For 6 crystals of space group Pm, the effective hole mass and band gap listed in the table are results of calculations carried out with SIESTA at the PBEsol+D3(BJ) level. The crystal structures used here had previously been relaxed with r2SCAN. Only the mean atomic mass is independent of the calculations, being determined by the formula alone.

| crystal | hole mass (mₑ) | band gap (eV) | mean atomic mass (u) |
|---|---|---|---|
| Al2Ga4As3P3 | 0.188 | 1.2 | 54 |
| Al3Ga3In2N8 | 0.593 | 1.2 | 39 |
| Al3GaC3 | 0.648 | 1.1 | 27 |
| Al3Ga5C6 | 0.468 | 0.6 | 36 |
| AlIn3N4 | 0.198 | 0.5 | 53 |
| AlGa7C6 | 0.414 | 0.4 | 42 |

On the whole, the effective hole mass and the mean atomic mass move in opposite directions: where the effective hole mass is larger, the mean atomic mass is usually lower. One departure from the trend concerns Al3Ga3In2N8 and Al3Ga5C6. Although the effective hole mass of Al3Ga3In2N8 is larger, at 0.593 mₑ compared with 0.468 mₑ, its mean atomic mass is higher, 39 u against 36 u.

Band gaps calculated with PBEsol+D3(BJ) are usually smaller than measured ones.